# Minimum direct gaps of crystals of space group I-42m

Calculations with GLLB-SC in GPAW were performed for 9 crystals of space group I-42m, and the resulting minimum direct gaps are collected in the table below. Relaxation of the crystal structures had been carried out with PBE in advance. The mean atomic mass is determined by the formula alone and does not come from the calculations.

```
crystal    minimum direct gap (eV)  mean atomic mass (u)
Cu2HgI4                      1.692                   119
Y2ZnSe4                      3.308                    80
ZrHf3O8                      7.715                    63
NaScHf2O6                    6.094                    52
Zr3HfO8                      7.349                    48
Zr3SnO8                      6.442                    43
VCu3O4                       1.728                    38
MgZn3O4                      3.192                    36
KLi2PS4                      4.393                    27
```

The largest minimum direct gap in the table is found for ZrHf3O8 (7.715 eV), the smallest for Cu2HgI4 (1.692 eV). Within this table, the mean atomic mass gives no clear indication of the minimum direct gap. The 3 crystals that contain zirconium have a mean minimum direct gap of 7.169 eV, the others one of 3.401 eV.